We calculated the volume per atom and density of 18 crystals that contain silver with PBE, using the unnamed plane-wave code, and list them in the following table.

| crystal | structure | volume per atom (Å³) | density (g/cm³) |
|---|---|---|---|
| AgW | rock salt | 19.0 | 12.73 |
| AgPd2 | R-3m | 16.0 | 11.09 |
| AgPbF4 | P6/mmm | 13.9 | 7.78 |
| Ag2Sb3 | P-3m1 | 25.8 | 7.48 |
| MnAg2 | fluorite | 20.3 | 7.39 |
| Ag3Sb2 | P6/mmm | 25.9 | 7.27 |
| SrAg3 | Pmm2 | 23.9 | 7.15 |
| Ag2B3 | P-3m1 | 11.9 | 6.95 |
| AgPtC2N2 | Immm | 14.6 | 6.72 |
| CsAg3 | Cu3Au type | 28.5 | 6.66 |
| Ag3S2 | P-3m1 | 19.5 | 6.61 |
| CsAg2 | cubic Laves | 29.5 | 6.53 |
| TlAgS2 | P-4m2 | 26.5 | 5.90 |
| AgPtBr5 | P4/mmm | 28.9 | 5.76 |
| BaAgF3 | cubic perovskite | 19.2 | 5.23 |
| CsAg2 | P6/mmm | 37.1 | 5.20 |
| AgSn2SeI3 | P1 | 38.7 | 4.93 |
| K5AgS3 | P6/mmm | 43.1 | 1.71 |

The highest density in the table belongs to AgW (12.73 g/cm³), the lowest density to K5AgS3 (1.71 g/cm³). Crystals with a higher density tend to have a smaller volume per atom.

Exceptions exist. One is Ag2Sb3, whose density of 7.48 g/cm³ is higher than the 6.72 g/cm³ of AgPtC2N2, while its volume per atom of 25.8 Å³ is larger than the 14.6 Å³ of AgPtC2N2. Density is mean atomic mass over volume per atom, so the larger volume per atom of Ag2Sb3 is more than offset by its heavier atoms (116.20 u against 59.16 u). For this reason Ag2Sb3 is denser than AgPtC2N2. For AgPtC2N2 and CsAg3, the density is almost the same, 6.72 g/cm³ and 6.66 g/cm³, whereas the volume per atom is clearly different, 14.6 Å³ and 28.5 Å³. Averaged over the 3 crystals that contain sulfur, the density is 4.74 g/cm³, against 7.26 g/cm³ for the rest.